Below are 16 films with (11-20) faces with their electron affinity and surface energy. All values were calculated with r2SCAN using VASP 6.6.1.

| crystal | crystal structure | film | electron affinity (eV) | surface energy (J/m²) |
|---|---|---|---|---|
| Sn3TeSe2(11-20) | P-3m1 | 4.4 Å | 3.6 | 0.14 |
| ZnHg4Te5(11-20) | R3m | 9.1 Å | 4.1 | 0.14 |
| ZnCdHgTe3(11-20) | P3m1 | 9.0 Å | 3.9 | 0.20 |
| InAgSe2(11-20) | P3m1 | 6.4 Å | 4.5 | 0.23 |
| Cd2PCl(11-20) | P3m1 | 8.6 Å | 4.3 | 0.24 |
| Ba2TlPCl2(11-20) | P-6m2 | 6.6 Å | 2.4 | 0.44 |
| AlInSbP(11-20) | P3m1 | 4.2 Å | 3.6 | 0.50 |
| KZnP(11-20) | P6_3/mmc | 4.0 Å | 1.4 | 0.53 |
| Al2PN(11-20) | R3m | 6.9 Å | 3.6 | 0.57 |
| MgS(11-20) | wurtzite | 6.0 Å | 2.6 | 0.67 |
| MgHfIn2O6(11-20) | P-3m1 | 7.0 Å | 3.7 | 0.90 |
| AlBN2(11-20) | P3m1 | 8.6 Å | 2.1 | 1.10 |
| MnNiF6(11-20) | R-3 | 12.4 Å | 8.3 | 1.16 |
| Al2CO(11-20) | P-6m2 | 8.6 Å | 2.5 | 1.39 |
| AlInO3(11-20) | R3c | 7.7 Å | 4.5 | 1.49 |
| ScAl2InN4(11-20) | P3m1 | 6.6 Å | 3.1 | 1.54 |

No clear link between surface energy and electron affinity appears here. Of all entries, MnNiF6(11-20) has the largest electron affinity, at 8.3 eV, and KZnP(11-20) the smallest, at 1.4 eV.